Shear modulus and maximum zone-centre phonon frequency without LO shift of crystals of two elements, calculated

The table gives shear modulus and maximum zone-centre phonon frequency without LO shift of 10 crystals of two elements. These are calculated values, obtained with CHGNet 0.3.0 in the chgnet package.

```
crystal    structure  shear modulus (GPa)  max. phonon at Γ, no LO shift (cm⁻¹)
CuAu          P4/mmm                16.13                                138.02
ZnPt3     Cu3Au type                28.75                                142.09
ZnS      zinc blende                15.73                                227.78
ZnS        rock salt                30.25                                 40.93
ZnS         wurtzite                22.48                                249.77
VN         rock salt                12.24                                213.22
AlCo       CsCl type                55.65                                207.45
NbAs          I4_1md                30.02                                171.86
NbB2          P6/mmm                50.48                                497.22
SiO2          P6_222                33.01                               1132.75
```

The maximum zone-centre phonon frequency without LO shift ranges from 40.93 cm⁻¹ for ZnS (rock salt) to 1132.75 cm⁻¹ for SiO2. No clear link between the shear modulus and the maximum zone-centre phonon frequency without LO shift appears in these results.